The table lists densities for 9 crystals of two elements, calculated with PBE in VASP 6.6.1. Only the mean atomic mass is not computed here. It is derived from the formula.

| crystal | structure | mean atomic mass (u) | density (g/cm³) |
|---|---|---|---|
| B3N2 | P3m1 | 12.09 | 1.930 |
| MoSi7 | P-43m | 36.57 | 2.881 |
| SrCl2 | Imm2 | 52.84 | 3.016 |
| Sr3Mo | Pm-3n | 89.70 | 4.100 |
| GeSn5 | P3m1 | 111.03 | 5.332 |
| Cs2Y | P6/mmm | 118.24 | 3.060 |
| La6N | P-3m1 | 121.07 | 6.146 |
| Ta3F | P6_3/mmc | 140.46 | 13.646 |
| EuIr | rock salt | 172.09 | 11.818 |

The density spans 1.930 g/cm³ (B3N2) to 13.646 g/cm³ (Ta3F). Crystals with a higher mean atomic mass mostly have a higher density. The comparison between Cs2Y and Sr3Mo breaks the pattern. The mean atomic mass is 118.24 u for Cs2Y and 89.70 u for Sr3Mo, but the density of Cs2Y, 3.060 g/cm³, is lower than the 4.100 g/cm³ found for Sr3Mo. Volume per atom: 64.16 Å³ for Cs2Y, 36.33 Å³ for Sr3Mo. This alone explains why Cs2Y is the less dense crystal even with heavier atoms, since density is mean atomic mass over volume per atom. PBE tends to give slightly too large volumes. The densities are correspondingly slightly too low.